## Computed elastic constant C11 and Young's modulus for a set of crystals of space group P4/mmm

Below are 14 crystals of space group P4/mmm with their elastic constant C11 and Young's modulus. Every value comes from a SevenNet-0 calculation in SevenNet 0.13.0. Not all of these crystals are necessarily accessible. Calculations like these cannot decide that, and some structures exist only on paper.

| crystal | C11 (GPa) | Young's modulus (GPa) |
|---|---|---|
| GdYN2 | 259.2 | 213.16 |
| Cr5Ni4Pt | 389.6 | 193.93 |
| NaLaZr2O6 | 286.3 | 182.59 |
| Co6NiPt | 259.6 | 171.76 |
| BaCaNb2O6 | 305.6 | 164.86 |
| MnAl2Ru | 139.3 | 145.19 |
| NbAlCo2 | 270.5 | 127.76 |
| NaPbO2 | 120.3 | 119.51 |
| CrGa2Fe | 199.3 | 107.93 |
| Al2NiRh | 194.9 | 97.12 |
| NbVZn6 | 150.9 | 88.73 |
| Cd3BN3 | 171.7 | 73.46 |
| Cs2YTa2O8 | 176.8 | 53.30 |
| K6IBrO2 | 40.3 | 31.84 |

In general, the Young's modulus is higher where the elastic constant C11 is higher, though not in every case. The tendency does not hold for BaCaNb2O6 and GdYN2. The elastic constant C11 of BaCaNb2O6 is higher (305.6 GPa against 259.2 GPa), but its Young's modulus is lower (164.86 GPa against 213.16 GPa).